**Results for crystals of space group P-3m1: effective hole mass, density, band gap and volume per atom**

Below are the effective hole mass, density, band gap and volume per atom of 6 crystals of space group P-3m1. They were calculated, not measured. The method was PBE, and the program was the unnamed code.

| crystal | hole mass (mₑ) | density (g/cm³) | band gap (eV) | volume per atom (Å³) |
|---|---|---|---|---|
| HfSiO4 | 1.4 | 3.3 | 3.907 | 22.74 |
| Sc2O3 | 0.8 | 4.1 | 3.425 | 11.22 |
| GdScO3 | 1.2 | 6.5 | 2.737 | 12.81 |
| LaSc2BiO6 | 1.7 | 5.9 | 1.528 | 15.11 |
| La2ScAl3O9 | 0.8 | 5.7 | 2.062 | 10.64 |
| HfTiO4 | 1.4 | 2.9 | 3.486 | 27.44 |

HfSiO4 has the largest band gap of the table, 3.907 eV. LaSc2BiO6 has the smallest, 1.528 eV. The table shows a tendency. A larger band gap usually comes with a lower density. HfSiO4 and HfTiO4 go against this tendency. HfSiO4 has the larger band gap, 3.907 eV against 3.486 eV. Yet its density is higher, 3.3 g/cm³ against 2.9 g/cm³.